Values of densities of states near the Fermi level in crystals of space group P3m1

For 12 crystals of space group P3m1, we calculated the densities of states near the Fermi level with vdW-DF-C09, using SIESTA 5.4.2. The results are collected in the table below. Structural relaxation was carried out separately, with PBE+D3(BJ), ahead of these calculations. We include the mean atomic mass for reference. It is obtained from the formula, not computed.

```json
[
  {"crystal": "PtTeSe", "mean atomic mass (u)": 134, "DOS within 0.2 eV of the Fermi level (states/eV per atom)": 0.330},
  {"crystal": "HfTeSe", "mean atomic mass (u)": 128, "DOS within 0.2 eV of the Fermi level (states/eV per atom)": 0.205},
  {"crystal": "Ta2Se3S", "mean atomic mass (u)": 105, "DOS within 0.2 eV of the Fermi level (states/eV per atom)": 0.788},
  {"crystal": "PdTeSe", "mean atomic mass (u)": 104, "DOS within 0.2 eV of the Fermi level (states/eV per atom)": 0.441},
  {"crystal": "Re2SeS3", "mean atomic mass (u)": 91, "DOS within 0.2 eV of the Fermi level (states/eV per atom)": 0.783},
  {"crystal": "ReMoSe2S2", "mean atomic mass (u)": 84, "DOS within 0.2 eV of the Fermi level (states/eV per atom)": 0.492},
  {"crystal": "NbReSe2S2", "mean atomic mass (u)": 84, "DOS within 0.2 eV of the Fermi level (states/eV per atom)": 0.770},
  {"crystal": "WSnSeS3", "mean atomic mass (u)": 80, "DOS within 0.2 eV of the Fermi level (states/eV per atom)": 0.285},
  {"crystal": "VReTeS3", "mean atomic mass (u)": 77, "DOS within 0.2 eV of the Fermi level (states/eV per atom)": 0.721},
  {"crystal": "TiReTeS3", "mean atomic mass (u)": 76, "DOS within 0.2 eV of the Fermi level (states/eV per atom)": 0.800},
  {"crystal": "Ge2SeS3", "mean atomic mass (u)": 53, "DOS within 0.2 eV of the Fermi level (states/eV per atom)": 0.146},
  {"crystal": "V2SeS3", "mean atomic mass (u)": 46, "DOS within 0.2 eV of the Fermi level (states/eV per atom)": 0.541}
]
```

Looking at the density of states near the Fermi level, the largest value belongs to TiReTeS3 (0.800 states/eV per atom) and the smallest to Ge2SeS3 (0.146 states/eV per atom). We find no clear relation between the density of states near the Fermi level and the mean atomic mass in this table. Averaged over the 5 crystals that contain rhenium, the density of states near the Fermi level is 0.713 states/eV per atom. For the remaining crystals it is 0.391 states/eV per atom. It should be kept in mind that calculations like these do not show whether each of these crystals can be made, and some have so far existed only on paper.